## Crystals with the half-Heusler structure: product of resistivity and mean free path, electron mean free path at 300 K and mean nearest-neighbour distance

For 14 crystals with the half-Heusler structure I computed the product of resistivity and mean free path, electron mean free path at 300 K and mean nearest-neighbour distance with PBEsol in the unnamed code, and the results are collected in the table below. The mean atomic mass given in the table is derived from the formula alone.

```
crystal	resistivity × mean free path (×10⁻¹⁶ Ω m²)	electron mean free path at 300 K (nm)	mean atomic mass (u)	mean nearest-neighbour distance (Å)
InAuSn	12.57	11.5	144	2.858
InAgAu	9.16	8.7	140	2.758
MgAuSn	12.10	17.1	113	2.781
PtRhSi	9.42	29.5	109	2.425
InCuSn	9.56	13.4	99	2.736
InNiSn	10.75	17.6	97	2.658
InCuAg	7.81	16.6	95	2.627
PdRuGe	7.38	7.7	93	2.478
MgAgSn	11.83	16.9	84	2.792
ZnNiSb	9.78	13.3	82	2.535
LiInSn	9.05	5.7	80	2.787
MgCuSn	10.70	20.2	69	2.665
MgNiSb	10.34	13.8	68	2.602
AlCuRh	10.97	5.6	64	2.433
```

The electron mean free path at 300 K is longest for PtRhSi, at 29.5 nm, and shortest for AlCuRh, at 5.6 nm. There is no obvious connection between the electron mean free path at 300 K and the product of resistivity and mean free path across these crystals.

Along MgCuSn 20.2 nm, MgAgSn 16.9 nm, MgAuSn 17.1 nm, where a single element is replaced by the next one down its group, the electron mean free path at 300 K goes up and down. InCuAg and MgAgSn have nearly the same electron mean free path at 300 K (16.6 nm and 16.9 nm), yet their product of resistivity and mean free path differs clearly, at 7.81 ×10⁻¹⁶ Ω m² and 11.83 ×10⁻¹⁶ Ω m².